Here are calculated values for 9 crystals that contain germanium, covering minimum direct gaps, obtained with r2SCAN+rVV10 using VASP 6.6.1. Before these calculations, all structures had been relaxed with PBEsol. The mean atomic mass given in the table is derived from the formula alone.

| crystal | structure | minimum direct gap (eV) | mean atomic mass (u) |
|---|---|---|---|
| TaAlGe2O6 | P4/mmm | 1.57 | 44.92 |
| SiGe | zinc blende | 2.23 | 50.36 |
| LiGeBO4 | I-4 | 5.64 | 22.05 |
| SiGeSn2O8 | Pmmm | 1.73 | 38.84 |
| Ge2SnSe2S | P3m1 | 0.23 | 75.66 |
| Ge3TeSeS | Cm | 0.41 | 76.09 |
| TiGe2O6 | C2 | 4.84 | 32.12 |
| SiGe7 | P3m1 | 0.34 | 67.06 |
| ZrHf2GeO8 | Amm2 | 3.19 | 54.07 |

The minimum direct gap spans from 0.23 eV for Ge2SnSe2S up to 5.64 eV for LiGeBO4. Crystals with a higher mean atomic mass tend to have a smaller minimum direct gap, though the trend is not strict.

One pair that goes against the trend is ZrHf2GeO8 and TaAlGe2O6. The mean atomic mass is 54.07 u for ZrHf2GeO8 and 44.92 u for TaAlGe2O6, while the minimum direct gap is 3.19 eV and 1.57 eV, so the minimum direct gap of ZrHf2GeO8 is larger despite its higher mean atomic mass. Taking only the 5 crystals that contain oxygen, the average minimum direct gap is 3.39 eV, compared with 0.80 eV for those that do not.